We look at 7 crystals that contain zinc. Their maximum zone-centre phonon frequency without LO shift, formation energy and density were calculated with PET-OMat-S. The code was UPET 0.3.1. These calculations do not show whether all of these crystals can be made. Some exist only on paper.

| crystal | structure | max. phonon at Γ, no LO shift (cm⁻¹) | formation energy (eV/atom) | density (g/cm³) |
|---|---|---|---|---|
| ZnPbTe2 | P6_3mc | 162 | -0.3195 | 5.79 |
| MgZn5Bi4 | P-42m | 193 | 0.2007 | 6.69 |
| Mg3Zn3Cd2Se8 | Cmm2 | 309 | -0.8830 | 4.43 |
| ZnBiS | Pnma | 290 | -0.2326 | 6.12 |
| Zn5PbS6 | P3m1 | 328 | -0.7106 | 4.53 |
| Cs2ZnPbBr6 | P4/mmm | 204 | -1.3650 | 4.48 |
| Li2ZnAg4Pb | R-3m | 293 | -0.1679 | 8.27 |

The highest formation energy in the table belongs to MgZn5Bi4. The lowest belongs to Cs2ZnPbBr6. There is a tendency here. A higher formation energy mostly means a higher density. The tendency does not hold for MgZn5Bi4 and Li2ZnAg4Pb. The formation energy is 0.2007 eV/atom for MgZn5Bi4 and -0.1679 eV/atom for Li2ZnAg4Pb. The density is 6.69 g/cm³ for MgZn5Bi4 and 8.27 g/cm³ for Li2ZnAg4Pb, so lower for MgZn5Bi4.